## Results for crystals of space group P-6m2: minimum optical phonon frequency, minimum direct gap and maximum zone-centre phonon frequency without LO shift

We consider 12 crystals of space group P-6m2. Their minimum optical phonon frequency, minimum direct gap and maximum zone-centre phonon frequency without LO shift were computed in SIESTA 5.4.2 at the PBEsol level and are listed below. Unlike the other columns, the mean atomic mass requires no calculation. The formula determines it.

```
crystal,min. optical phonon at Γ (cm⁻¹),mean atomic mass (u),minimum direct gap (eV),"max. phonon at Γ, no LO shift (cm⁻¹)"
Pb4Se3S,28,137.22,1.1,181
RbBa2PCl2,39,77.00,1.5,257
Ba3SeS2,55,92.51,2.3,245
Sr3Te2Se,55,99.51,2.6,178
SiGe,59,50.36,0.6,466
Ca3Te2Se,63,75.73,2.5,259
AlGaIn2O6,87,42.23,2.0,730
SrLiAs,100,56.49,0.9,429
CaLiAs,109,40.65,1.1,479
Mg2TeSe,109,63.80,1.4,340
ScInN2,156,46.95,0.5,559
MgZnO2,192,30.42,2.0,517
```

On the whole, the minimum optical phonon frequency is lower where the mean atomic mass is higher. This is a tendency, not a law. Compare Mg2TeSe and AlGaIn2O6. The mean atomic mass of Mg2TeSe is higher, at 63.80 u against 42.23 u. Yet its minimum optical phonon frequency is higher: 109 cm⁻¹ against 87 cm⁻¹. Of all entries, MgZnO2 has the highest minimum optical phonon frequency (192 cm⁻¹). At the other end stands Pb4Se3S, with 28 cm⁻¹.